A comparison of densities of states near the Fermi level across crystals of three elements

This section turns to 13 crystals of three elements, whose densities of states near the Fermi level were computed with LDA as implemented in FLEUR and are listed in the table that follows. Structural relaxation had been performed earlier with PBEsol, and the resulting crystal structures were used as they were. Unlike the other columns, the mean atomic mass is not calculated but simply follows from the formula of each crystal.

```
crystal          structure  mean atomic mass (u)  DOS within 0.2 eV of the Fermi level (states/eV per atom)
CrAlFe2            Heusler                  47.7                                                       1.39
TiMoGe                P3m1                  72.1                                                       0.69
AlHgO2                R-3m                  64.9                                                       0.38
ZnPb2Te3             P-3m1                 143.8                                                       0.10
PtIrGe2             Pmc2_1                 133.1                                                       0.16
LaGdSi4              I-4m2                  68.1                                                       0.61
CaHg2Bi2             P-3m1                 171.8                                                       0.32
ZrAlCu2            Heusler                  61.3                                                       0.31
FeCoNi                I4mm                  57.8                                                       1.27
Zr4HfN5               C2/m                  61.3                                                       0.32
LaVO3     cubic perovskite                  47.6                                                       0.53
InAgAu2               P3m1                 154.2                                                       0.25
AlAgAu                 R3m                 110.6                                                       0.25
```

Of all the crystals listed, CrAlFe2 shows the highest density of states near the Fermi level (1.39 states/eV per atom), while the lowest density of states near the Fermi level belongs to ZnPb2Te3 (0.10 states/eV per atom). Broadly speaking, the density of states near the Fermi level falls as the mean atomic mass rises in this set, so that crystals with a higher mean atomic mass mostly show a lower density of states near the Fermi level. The comparison between TiMoGe and ZrAlCu2 does not fit this picture. The mean atomic mass of TiMoGe is 72.1 u, higher than the 61.3 u of ZrAlCu2, but the density of states near the Fermi level of TiMoGe is higher, at 0.69 states/eV per atom compared with 0.31 states/eV per atom.